Listed below are 9 crystals of the WC type with their elastic constant C12, lattice parameter c, density of states at the Fermi level and elastic constant C13. All values were calculated with PBEsol, using VASP.

```
crystal	C12 (GPa)	c (Å)	DOS at the Fermi level (states/eV per atom)	C13 (GPa)
WC	245	2.8307	0.15	190.00
MoC	225	2.8072	0.20	178.16
TaN	219	2.8731	0.03	161.91
VN	207	2.6235	0.14	145.65
MoN	192	2.8268	0.52	240.75
TaC	184	2.8587	0.80	149.79
CuRh	176	4.2606	1.29	137.31
CoRh	167	4.1347	1.19	134.81
YNb	82	5.2342	1.18	60.16
```

MoN has the highest elastic constant C13 in the table, at 240.75 GPa, and YNb the lowest, at 60.16 GPa. Crystals with a higher elastic constant C13 mostly have a higher elastic constant C12 as well. MoN and MoC are an exception. The elastic constant C13 of MoN, 240.75 GPa, exceeds that of MoC, 178.16 GPa, yet the elastic constant C12 of MoN is lower: 192 GPa against 225 GPa.